Using VASP at the PBE level, we obtain the formation energy and lattice parameter a of 11 crystals of space group Im-3, listed in the table.

```
crystal    formation energy (eV/atom)  a (Å)
NbAl12                         −0.085   7.66
TaAl12                         −0.062   7.66
SmFe4P12                       −0.620   7.80
DyNi4P12                       −0.371   7.90
LaRu4P12                       −0.706   8.11
TmNi4Ge12                      −0.171   8.38
ErFe4Sb12                      −0.150   9.16
NdFe4Sb12                      −0.193   9.18
ErFe4Sn12                       0.078   9.32
Y12InNi6                       −0.372   9.72
Pr12Ni6Pb                      −0.273  10.16
```

Close values of the formation energy (−0.371 eV/atom for DyNi4P12, −0.372 eV/atom for Y12InNi6) do not bring close values of the lattice parameter a, which are 7.90 Å and 9.72 Å. We find no clear connection between the formation energy and the lattice parameter a here. Averaging over the 3 crystals that contain phosphorus, we obtain a lattice parameter a of 7.94 Å. The remaining crystals average 8.91 Å.